Below you will find 7 films with (110) faces that contain iron, each with its work function and maximum atomic spin moment. These numbers were calculated, not measured: the method is BLYP, and the program is SIESTA 5.4.2. Before these calculations, the crystal structures had been relaxed with a different method, PBEsol.

```
crystal         crystal structure   film  work function (eV)  max. spin moment of an atom (μB)
TiFeSb(110)          half-Heusler  8.3 Å                 3.4                             1.841
V2MnFe(110)                P4/mmm  8.0 Å                 3.9                             0.600
AlFe2Co(110)               P4/mmm  3.9 Å                 3.9                             2.432
MnFe3NiPt(110)               P4mm  3.6 Å                 4.1                             3.724
Fe2CoNi(110)               P4/mmm  4.1 Å                 4.2                             2.873
FeCoPt2(110)                 Pmmm  4.3 Å                 4.7                             3.124
FeNi2Pt(110)                 Imma  4.2 Å                 4.7                             3.038
```

The largest maximum atomic spin moment belongs to MnFe3NiPt(110) (3.724 μB), and the smallest to V2MnFe(110) (0.600 μB). There is a tendency here: a larger work function usually goes along with a larger maximum atomic spin moment. The trend is not followed by FeNi2Pt(110) and MnFe3NiPt(110). The work function of FeNi2Pt(110) is larger (4.7 eV, against 4.1 eV for MnFe3NiPt(110)), while the maximum atomic spin moment of FeNi2Pt(110), at 3.038 μB, is smaller than the 3.724 μB of MnFe3NiPt(110). If you take only the 3 crystals that contain platinum, their maximum atomic spin moment averages 3.295 μB, compared with 1.937 μB for the rest.